We report calculated Fermi velocities for 13 crystals of three elements. Calculations used PBEsol+SOC in GPAW 26.7.0. The calculations used structures relaxed at the r2SCAN level. Unlike the other columns, the mean atomic mass follows from the chemical formula rather than from calculation.

```json
[
  {"crystal": "ZrHfN2", "structure": "P4/mmm", "mean atomic mass (u)": 74.43, "mean Fermi velocity (×10⁵ m/s)": 10.0},
  {"crystal": "SrCuO2", "structure": "P4/mmm", "mean atomic mass (u)": 45.79, "mean Fermi velocity (×10⁵ m/s)": 6.7},
  {"crystal": "CdSnS2", "structure": "P4/mmm", "mean atomic mass (u)": 73.81, "mean Fermi velocity (×10⁵ m/s)": 6.4},
  {"crystal": "Ni2CuSn", "structure": "F-43m", "mean atomic mass (u)": 74.91, "mean Fermi velocity (×10⁵ m/s)": 6.1},
  {"crystal": "SrAlGe", "structure": "P-6m2", "mean atomic mass (u)": 62.41, "mean Fermi velocity (×10⁵ m/s)": 5.9},
  {"crystal": "InPd2Ge", "structure": "C222", "mean atomic mass (u)": 100.07, "mean Fermi velocity (×10⁵ m/s)": 5.6},
  {"crystal": "WMoN2", "structure": "Pmm2", "mean atomic mass (u)": 76.95, "mean Fermi velocity (×10⁵ m/s)": 5.2},
  {"crystal": "WSiGe", "structure": "I4mm", "mean atomic mass (u)": 94.85, "mean Fermi velocity (×10⁵ m/s)": 4.7},
  {"crystal": "WGeC2", "structure": "R3m", "mean atomic mass (u)": 70.12, "mean Fermi velocity (×10⁵ m/s)": 3.9},
  {"crystal": "VWC2", "structure": "R3m", "mean atomic mass (u)": 64.70, "mean Fermi velocity (×10⁵ m/s)": 3.7},
  {"crystal": "NbMoC2", "structure": "Pmm2", "mean atomic mass (u)": 53.22, "mean Fermi velocity (×10⁵ m/s)": 3.5},
  {"crystal": "WSiC2", "structure": "R3m", "mean atomic mass (u)": 58.99, "mean Fermi velocity (×10⁵ m/s)": 3.4},
  {"crystal": "ZrNbNi2", "structure": "Pm", "mean atomic mass (u)": 75.38, "mean Fermi velocity (×10⁵ m/s)": 1.9}
]
```

No clear relation between mean atomic mass and Fermi velocity is apparent in this set. Despite similar mean atomic mass (74.43 u for ZrHfN2, 74.91 u for Ni2CuSn), the Fermi velocity differs markedly: 10.0 ×10⁵ m/s against 6.1 ×10⁵ m/s. The Fermi velocity of ZrHfN2, 10.0 ×10⁵ m/s, is the maximum of the set. The minimum, 1.9 ×10⁵ m/s, belongs to ZrNbNi2. For the subset of 4 crystals that contain carbon, the mean Fermi velocity is 3.6 ×10⁵ m/s. For the remaining crystals it is 5.8 ×10⁵ m/s.